# Calculated minimum optical phonon frequency, maximum zone-centre phonon frequency without LO shift and Poisson's ratio of crystals that contain sulfur

The table below lists the minimum optical phonon frequency, maximum zone-centre phonon frequency without LO shift and Poisson's ratio of 9 crystals that contain sulfur, calculated with SevenNet-0 in SevenNet. The mean atomic mass is listed for reference and follows from the formula, not from any calculation.

| crystal | structure | min. optical phonon at Γ (cm⁻¹) | max. phonon at Γ, no LO shift (cm⁻¹) | Poisson's ratio | mean atomic mass (u) |
|---|---|---|---|---|---|
| Cr2SO9 | Cmmm | -616 | 806.6 | 0.204 | 23.3 |
| Zn3BeS4 | P3m1 | 60 | 575.1 | 0.307 | 41.7 |
| ScAlGaInS6 | Cm | 62 | 362.4 | 0.338 | 44.9 |
| Ag2HgGeSe2S2 | Fmm2 | 21 | 327.0 | 0.398 | 88.9 |
| Ca2SO | P4/mmm | -115 | 325.1 | 0.225 | 32.1 |
| CdAg2GeSe2S2 | Fmm2 | 35 | 317.8 | 0.396 | 77.9 |
| MgZn2CdS4 | Cm | 59 | 316.1 | 0.331 | 49.5 |
| Zn2Cd2SeS3 | R3m | 36 | 290.9 | 0.350 | 66.3 |
| Mn3TeS2 | P3m1 | 46 | 289.6 | 0.374 | 59.4 |

Of all entries, Ag2HgGeSe2S2 has the highest Poisson's ratio (0.398), while Cr2SO9 has the lowest (0.204). The Poisson's ratio and the mean atomic mass broadly follow each other in this table: where one is higher, the other is mostly higher. An example that does not fit is ScAlGaInS6, whose Poisson's ratio (0.338) is higher than that of MgZn2CdS4 (0.331), although its mean atomic mass (44.9 u) is lower than that of MgZn2CdS4 (49.5 u). The mean Poisson's ratio is 0.381 among the 3 crystals that contain selenium and 0.296 among all others. Newcomers sometimes read a negative entry in the phonon frequency table as an error. It is not. A negative value stands for an imaginary frequency, and that tells us the structure is not stable as given.